# Computed outward shift of the neighbours, density of states near the Fermi level and defect formation energy for point defects in crystals that contain molybdenum

The table lists 7 point defects in crystals that contain molybdenum with their outward shift of the neighbours, density of states near the Fermi level and defect formation energy. All values come from r2SCAN calculations run in the unnamed plane-wave code.

```
crystal,crystal structure,defect,mean outward shift of neighbours (Å),DOS within 0.4 eV of the Fermi level (states/eV per atom),defect formation energy (eV)
Al2WMo5,P-4m2,"Mo-on-Al antisite, cell of 32 atoms",0.01,0.498,1.908
Al2Mo,P4/mmm,"Mo vacancy, cell of 35 atoms",-0.03,0.443,1.963
RuMo2N3,Cmc2_1,"N vacancy (next to 5 Mo and 1 Ru), cell of 35 atoms",-0.03,0.466,1.605
Ta2WMoP4,Amm2,"Ta vacancy (site 1 of 2), cell of 23 atoms",-0.06,0.347,3.495
MoSiC2,P3m1,"Mo vacancy (site 2 of 2), cell of 31 atoms",0.03,0.404,3.356
Ta2Mo2AsP3,Cm,"Ta vacancy (site 1 of 2), cell of 23 atoms",-0.09,0.352,2.718
WMoSi4,Cmmm,"Si-on-Mo antisite, cell of 48 atoms",0.03,0.235,6.292
```

Now compare the defect formation energy with the density of states near the Fermi level. Crystals whose defect formation energy is higher mostly have a lower density of states near the Fermi level. This is a tendency, not a strict rule. Compare the Mo-on-Al antisite in Al2WMo5 with the N vacancy in RuMo2N3. The defect formation energy is 1.908 eV for the Mo-on-Al antisite in Al2WMo5 and 1.605 eV for the N vacancy in RuMo2N3. The density of states near the Fermi level is 0.498 states/eV per atom for the Mo-on-Al antisite in Al2WMo5 and 0.466 states/eV per atom for the N vacancy in RuMo2N3. So here the trend breaks, since the density of states near the Fermi level of the Mo-on-Al antisite in Al2WMo5 is higher. The Mo-on-Al antisite in Al2WMo5 has the highest density of states near the Fermi level here, 0.498 states/eV per atom. The Si-on-Mo antisite in WMoSi4 has the lowest, 0.235 states/eV per atom.

All defects are taken as neutral. The energies refer to atoms exchanged with the pure elements.